Using the unnamed code, the volume per atom, shortest interatomic distance and band gap were calculated at the PBEsol level for 8 crystals of space group Pnnm, and the values are summarised in the following table.

| crystal | volume per atom (Å³) | shortest distance (Å) | band gap (eV) |
|---|---|---|---|
| AlHO2 | 6.93 | 1.21 | 6.08 |
| MgB2C2 | 9.16 | 1.57 | 1.20 |
| FeP2 | 12.28 | 2.21 | 0.41 |
| NiS2 | 14.40 | 2.10 | 0.00 |
| FeAs2 | 14.66 | 2.33 | 0.25 |
| FeSb2 | 19.29 | 2.53 | 0.00 |
| CoTe2 | 20.96 | 2.54 | 0.00 |
| RuSb2 | 21.01 | 2.62 | 0.00 |

A larger shortest interatomic distance is, on the whole, accompanied by a larger volume per atom. The comparison of FeP2 with NiS2 runs counter to this trend. Although FeP2 has the larger shortest interatomic distance of the two (2.21 Å against 2.10 Å), its volume per atom is smaller (12.28 Å³ against 14.40 Å³).

In the series FeP2 12.28 Å³, FeAs2 14.66 Å³, FeSb2 19.29 Å³, in which a single element is replaced by the next one down its group, the volume per atom increases at each step. Values of the volume per atom range from 6.93 Å³ for AlHO2 to 21.01 Å³ for RuSb2.